For 9 crystals of space group C2/m, the table gives the mean nearest-neighbour distance, formation energy and density as calculated with PBE in CP2K. Unlike the other columns, the mean atomic mass is not a calculated result but follows from the formula.

```
crystal	mean atomic mass (u)	mean nearest-neighbour distance (Å)	formation energy (eV/atom)	density (g/cm³)
Ba2SnPbO6	69.7	2.26	-1.861	7.22
Sc5Al2P7	35.4	2.57	-1.152	3.23
HfTa2V4N7	60.2	2.05	-1.203	10.10
Sc3Al2N5	25.9	2.09	-1.599	4.14
Li2TaNbN4	43.0	2.14	-1.069	6.75
In4GeO8	50.8	2.04	-1.402	5.92
VW2Ge6	94.9	2.68	0.051	10.23
Hf6Al2CN	115.1	2.38	-0.849	11.18
CaGa4	63.8	2.70	-0.360	5.07
```

Crystals with a larger mean nearest-neighbour distance mostly have a higher formation energy as well. The tendency fails for Ba2SnPbO6 against HfTa2V4N7: the mean nearest-neighbour distance of Ba2SnPbO6 is larger (2.26 Å versus 2.05 Å), and still its formation energy is lower (-1.861 eV/atom versus -1.203 eV/atom). CaGa4 has the largest mean nearest-neighbour distance in the table, 2.70 Å, and In4GeO8 has the smallest mean nearest-neighbour distance, 2.04 Å.